Calculated maximum atomic spin moment, band gap on the k-point mesh and formation energy are tabulated for 12 crystals of space group C2/m. Calculations were done with PBE+U in VASP. A gap below 0.1 eV counts as zero.

| crystal | max. spin moment of an atom (μB) | gap on the k-point mesh (eV) | formation energy (eV/atom) |
|---|---|---|---|
| Rb4BaV5O15 | 0.76 | 0.0 | −2.27 |
| CrReO4 | 2.89 | 0.0 | −2.14 |
| Sr2CoSbO6 | 3.06 | 1.2 | −2.38 |
| Ca2Mn3O8 | 3.14 | 1.5 | −2.43 |
| KZr2FeF11 | 3.80 | 4.0 | −3.70 |
| InFe3O6 | 4.28 | 1.9 | −1.67 |
| KMnCu2F7 | 4.42 | 0.0 | −2.37 |
| Sr2MnSeO6 | 4.50 | 0.6 | −2.29 |
| Mn6FeO8 | 4.51 | 0.0 | −1.68 |
| Mn2Ag2TeO6 | 4.61 | 0.7 | −1.43 |
| Eu2Zn2As3 | 6.73 | 0.0 | −0.80 |
| Gd4Ni3C5 | 6.93 | 0.0 | −0.28 |

A tendency is seen: as the maximum atomic spin moment rises, the formation energy mostly rises with it. The trend is not followed by KZr2FeF11 and Rb4BaV5O15. The maximum atomic spin moment of KZr2FeF11 is larger (3.80 μB, against 0.76 μB for Rb4BaV5O15), while the formation energy of KZr2FeF11, at −3.70 eV/atom, is lower than the −2.27 eV/atom of Rb4BaV5O15. Averaged over the 8 crystals that contain oxygen, the maximum atomic spin moment is 3.47 μB. Over the remaining crystals it is 5.47 μB.